A table of volume per atom and Young's modulus for crystals that contain tin

Each row is one of 9 crystals that contain tin, with its volume per atom and Young's modulus as calculated with r2SCAN in the unnamed code.

```
crystal,structure,volume per atom (Å³),Young's modulus (GPa)
SiGeSn2O8,Immm,10.3,323.88
VSnO4,Cmmm,10.9,300.85
SiSn3O8,P2/m,11.0,286.41
Zn2SnO4,spinel,11.5,146.14
MgSnN2,P3m1,14.0,162.05
SnPb5O8,P4_22_12,18.2,34.32
SnPb2S3,P-3m1,26.0,82.57
Sn3PbSe4,Pm-3m,27.8,76.54
Rb2SnCl6,Fm-3m,29.3,19.78
```

If we look down the volume per atom column, Rb2SnCl6 has the largest volume per atom, 29.3 Å³, while SiGeSn2O8 has the smallest volume per atom, 10.3 Å³. As a rough rule in this table, a higher Young's modulus goes along with a smaller volume per atom, with some exceptions. One exception is MgSnN2 against Zn2SnO4: MgSnN2 has the higher Young's modulus (162.05 GPa against 146.14 GPa), yet its volume per atom is larger, 14.0 Å³ against 11.5 Å³. On average, the 5 crystals that contain oxygen come to a volume per atom of 12.4 Å³, while the remaining crystals average 24.3 Å³.